Calculated maximum shift of a host atom and defect formation energy for point defects in crystals that contain tantalum

Here are 13 point defects in crystals that contain tantalum, and for each one we've got the maximum shift of a host atom and defect formation energy, computed with PET-MAD-S 1.6 using UPET.

| crystal | crystal structure | defect | max. shift of a host atom (Å) | defect formation energy (eV) |
|---|---|---|---|---|
| HfTaC2 | P4/mmm | Hf-on-Ta antisite, cell of 32 atoms | 0.03 | −1.0 |
| TaWN2 | Pmm2 | N vacancy (next to 4 Ta and 2 W), cell of 31 atoms | 0.04 | 1.8 |
| Hf2Ta3C5 | Immm | Ta-on-Hf antisite, cell of 30 atoms | 0.04 | 0.9 |
| HfTaN2 | P-6m2 | N vacancy, cell of 35 atoms | 0.05 | 2.6 |
| Ta4Nb4CN3 | P3m1 | N vacancy (site 2 of 3), cell of 47 atoms | 0.06 | 3.1 |
| ZrTaC2 | R-3m | Zr-on-Ta antisite, cell of 28 atoms | 0.06 | −0.6 |
| TaNbC2 | P-6m2 | Ta vacancy, cell of 31 atoms | 0.08 | 5.1 |
| TaNb3N4 | Cm | Nb vacancy (site 2 of 3), cell of 23 atoms | 0.13 | 2.6 |
| Ta4SeS3N4 | I4mm | N vacancy, cell of 23 atoms | 0.14 | 2.2 |
| TaSiC2 | P3m1 | Si-on-Ta antisite (site 2 of 2), cell of 32 atoms | 0.17 | 0.3 |
| Ta6In5 | P6_3/mmc | In vacancy (next to 2 In and 6 Ta), cell of 43 atoms | 0.19 | 1.7 |
| ScTaB4 | Pmmm | C interstitial, cell of 25 atoms | 0.51 | 4.9 |
| Zr5TaGe4 | P4/m | Ge interstitial, cell of 31 atoms | 0.52 | 0.4 |

As far as this table goes, defect formation energy and maximum shift of a host atom look unrelated.

All defects are taken as neutral. Their energies refer to exchanging atoms with the pure elements.